**Elastic constant C12 and c-axis Drude plasma energy calculated for crystals of space group P3m1 that contain copper**

For 19 crystals of space group P3m1 that contain copper, the elastic constant C12 and c-axis Drude plasma energy were obtained from r2SCAN calculations in the unnamed code and are collected in the following table. No calculation is involved in the mean atomic mass, which is fixed by the formula of each compound.

| crystal | C12 (GPa) | c-axis Drude plasma energy (eV) | mean atomic mass (u) |
|---|---|---|---|
| Al3CuAg | 85 | 5.7 | 50 |
| Al3NiCu | 80 | 5.0 | 41 |
| GaNiCu | 119 | 6.7 | 64 |
| AlCuIr2 | 150 | 3.7 | 119 |
| CuAgRu | 179 | 4.6 | 91 |
| CuAgRhIr | 157 | 5.3 | 117 |
| Al3CuPt | 90 | 4.8 | 68 |
| AlCuAg | 97 | 8.2 | 66 |
| TiCu | 108 | 1.5 | 56 |
| AlNiCu | 108 | 7.0 | 50 |
| Al2CuRh | 95 | 6.5 | 55 |
| Al2CuPt | 109 | 7.2 | 78 |
| GaCuAg | 99 | 8.3 | 80 |
| Cu2RhIr | 174 | 5.4 | 106 |
| AlCuAgIr | 118 | 5.9 | 98 |
| TiCuAg | 86 | 3.2 | 73 |
| AlCuAg2 | 96 | 7.0 | 77 |
| CuAgIrRu | 156 | 5.1 | 116 |
| Cu2AgRu | 176 | 5.1 | 84 |

The highest elastic constant C12 in the table is found for CuAgRu (179 GPa), and the lowest for Al3NiCu (80 GPa). Crystals with a higher mean atomic mass tend to have a higher elastic constant C12 as well. A deviation is observed for TiCuAg compared with AlNiCu. Its mean atomic mass is higher (73 u against 50 u), but its elastic constant C12 (86 GPa) is lower than that of AlNiCu (108 GPa). A mean elastic constant C12 of 170 GPa is obtained for the 3 crystals that contain ruthenium, and one of 111 GPa for the remaining crystals. Calculations of this kind do not establish whether all of these crystals can be made, and some of them exist only on paper.